# Calculated maximum zone-centre phonon frequency without LO shift, mean nearest-neighbour distance and formation energy for crystals of space group P-4m2

All values in the table come from PET-OMat-S calculations in UPET, and they cover the maximum zone-centre phonon frequency without LO shift, mean nearest-neighbour distance and formation energy of 15 crystals of space group P-4m2.

| crystal | max. phonon at Γ, no LO shift (cm⁻¹) | mean nearest-neighbour distance (Å) | formation energy (eV/atom) |
|---|---|---|---|
| NbFeN2 | 519 | 1.936 | -0.441 |
| Sc2Cu3Ru3C2 | 653 | 2.158 | -0.087 |
| Sn2NCl | 401 | 2.400 | -0.119 |
| TiCo8W3 | 390 | 2.464 | -0.059 |
| PtSnS4 | 342 | 2.464 | -0.396 |
| MnFeCo3Ni3 | 281 | 2.476 | -0.038 |
| Al2Ni3Cu3 | 319 | 2.506 | -0.345 |
| Ge3Sn | 248 | 2.569 | 0.041 |
| FeCoNi3Pt3 | 242 | 2.597 | -0.130 |
| V2Cu3Ir3 | 259 | 2.619 | -0.133 |
| Sr3Sc3In2C2 | 482 | 2.621 | -0.107 |
| Zn3Ni3AuPt | 219 | 2.648 | -0.221 |
| HgPbS2 | 227 | 2.684 | -0.220 |
| LiNd2AgP4 | 398 | 2.707 | -0.885 |
| NiCuAg4Sn2 | 169 | 2.781 | -0.001 |

Of all the crystals here, Ge3Sn has the highest formation energy (0.041 eV/atom) and LiNd2AgP4 the lowest (-0.885 eV/atom). I can't see any clear relation between the formation energy and the maximum zone-centre phonon frequency without LO shift in this table.